For 6 crystals that contain ruthenium, the table gives the Fermi velocity and maximum atomic spin moment, as calculated with vdW-DF-cx in VASP. Mean atomic mass: taken from the formula, not from the calculations.

| crystal | mean Fermi velocity (×10⁵ m/s) | mean atomic mass (u) | max. spin moment of an atom (μB) |
|---|---|---|---|
| CoRu (Cmmm) | 3.191 | 80.0 | 1.5 |
| MnNiPtRu (Pmmm) | 3.035 | 102.4 | 2.8 |
| NiPtRhRu (Pmmm) | 2.838 | 114.4 | 0.2 |
| CoNiPtRu (Pmmm) | 2.634 | 103.4 | 1.3 |
| TaMnAlRu (F-43m) | 2.257 | 91.0 | 0.9 |
| MnCoRuSi (F-43m) | 1.752 | 60.8 | 2.9 |

Of all entries, MnCoRuSi has the largest maximum atomic spin moment and NiPtRhRu the smallest: 2.9 μB and 0.2 μB. Mean atomic mass and maximum atomic spin moment mostly run opposite: a higher mean atomic mass usually means a smaller maximum atomic spin moment. An exception: the mean atomic mass of MnNiPtRu is higher than that of CoRu (102.4 u against 80.0 u), but its maximum atomic spin moment is larger (2.8 μB against 1.5 μB).